**Films that contain gadolinium, calculated mean nearest-neighbour distance, maximum atomic spin moment and band gap**

Below are mean nearest-neighbour distance, maximum atomic spin moment and band gap of 10 films that contain gadolinium. All values come from PBEsol calculations in the unnamed plane-wave code.

\begin{tabular}{lrrrrr}
\hline
crystal & crystal structure & film & mean nearest-neighbour distance (Å) & max. spin moment of an atom (μB) & band gap (eV) \\
\hline
GdCd(110) & CsCl type & 21.0 Å & 3.19 & 7.18 & 0.00 \\
Gd2O3(11-20) & – & 7 Å, Gd at the surface & 2.19 & 6.83 & 2.33 \\
Gd10Y5Au3Te12(001) & – & 9 Å, Gd at the surface & 2.93 & 6.96 & 0.00 \\
GdPt3(111) & Cu3Au type & 11.8 Å & 2.84 & 6.92 & 0.00 \\
GdMgGa(10-10) & P-62m & 6.3 Å & 2.82 & 7.09 & 0.00 \\
Gd2SO2(0001) & – & 12 Å, S at the surface & 2.44 & 6.86 & 1.66 \\
GdS(110) & rock salt & 5.9 Å & 2.71 & 6.86 & 0.00 \\
Eu3Gd2O5(110) & – & 9 Å, Gd at the surface & 2.37 & 6.78 & 0.00 \\
GdGa2InO6(100) & – & 13 Å, Gd at the surface & 1.90 & 6.74 & 1.65 \\
LaGdPt6(111) & – & 9 Å, La at the surface & 2.83 & 6.90 & 0.00 \\
\hline
\end{tabular}

Where the mean nearest-neighbour distance is larger, the maximum atomic spin moment is mostly larger as well. One exception is GdPt3(111) compared with GdMgGa(10-10): its mean nearest-neighbour distance is larger (2.84 Å against 2.82 Å), but its maximum atomic spin moment is smaller (6.92 μB against 7.09 μB).